Point defects in crystals that contain zirconium: maximum atomic spin moment and gap between filled and empty levels

We consider here 9 point defects in crystals that contain zirconium, whose maximum atomic spin moment and gap between filled and empty levels were computed with PBE in SIESTA and are listed in the table that follows. The geometries used here are those obtained from an earlier relaxation with r2SCAN.

| crystal | crystal structure | defect | max. spin moment of an atom (μB) | gap between filled and empty levels (eV) |
|---|---|---|---|---|
| ZrHfGe2O8 | I-4 | Ge vacancy (site 2 of 2), cell of 23 atoms | 0.72 | 0.49 |
| ZrTi3O8 | Pm | Ti interstitial, cell of 25 atoms | 1.12 | 0.04 |
| Ba3Zr2O7 | I4/mmm | Zr vacancy, cell of 23 atoms | 0.77 | 0.00 |
| ZrHfO4 | I4_1/a | 6.25% N | 0.67 | 1.21 |
| ZrHf3O8 | Amm2 | Nb-doped, cell of 24 atoms | 0.75 | 0.00 |
| ZrCoBi | half-Heusler | Bi-on-Co antisite, cell of 24 atoms | 0.00 | 0.00 |
| ZrO2 | P4_2/nmc | 6.25% P | 0.41 | 0.32 |
| Zr2HfTiO8 | I-42m | Cl-doped, cell of 24 atoms | 0.78 | 0.04 |
| ZrSn3S8 | R-3m | P-doped, cell of 24 atoms | 0.48 | 0.05 |

No evident connection between the gap between filled and empty levels and the maximum atomic spin moment emerges from these values. The 4 crystals that contain hafnium have a mean gap between filled and empty levels of 0.43 eV, the remainder one of 0.08 eV.